Elastic constant C11, density and mean nearest-neighbour distance of crystals of space group P6_3/mmc

This table covers elastic constant C11, density and mean nearest-neighbour distance for 7 crystals of space group P6_3/mmc. The numbers come from calculations. They were run in UPET with PET-OMat-S.

| crystal | C11 (GPa) | density (g/cm³) | mean nearest-neighbour distance (Å) |
|---|---|---|---|
| Li3As | 89 | 2.473 | 2.550 |
| LiScTa | 94 | 6.950 | 2.731 |
| BaReO3 | 129 | 7.995 | 2.228 |
| Nb2SnC | 260 | 8.170 | 2.410 |
| Li2Pt | 103 | 8.418 | 2.513 |
| FeRu3 | 469 | 11.532 | 2.582 |
| Ta3C2 | 376 | 14.017 | 2.176 |

The top value of the elastic constant C11 belongs to FeRu3: 469 GPa. The bottom value belongs to Li3As: 89 GPa. The density tends to follow the elastic constant C11. Crystals whose elastic constant C11 is higher mostly have a density that is higher. An exception is BaReO3 compared with Li2Pt. Its elastic constant C11 is higher: 129 GPa versus 103 GPa. Its density is lower: 7.995 g/cm³ versus 8.418 g/cm³.